In this section we turn to 9 crystals that contain zinc, whose volume per atom, band gap and density were calculated with PBEsol using VASP 6.6.1 and are set out in the table below.

```
crystal      structure  volume per atom (Å³)  band gap (eV)  density (g/cm³)
Mg2ZnAs2        I4/mmm                 22.86           0.00             3.83
Li4Zn4P3N        P-43m                 13.94           0.27             3.93
Zn2Cd2Se3S          Pm                 24.40           0.86             5.31
Li4ZnAg2Ge         R3m                 14.78           0.00             5.36
ZnBe              R-3m                 10.91           0.00             5.66
Zn2SnO4          I-42d                 12.47           0.88             5.96
ZnHgS2              P2                 19.80           0.34             6.92
TiZn3       Cu3Au type                 14.34           0.00             7.06
Zn4Cd3Ag         Im-3m                 16.95           0.00             8.65
```

The volumes per atom range from 10.91 Å³ for ZnBe up to 24.40 Å³ for Zn2Cd2Se3S. The volume per atom and the density of these crystals do not appear to be related in any clear way. The relation used here is simple: density is mean atomic mass divided by volume per atom, and with mass in u and volume in Å³ the result becomes g/cm³ on multiplication by 1.6605.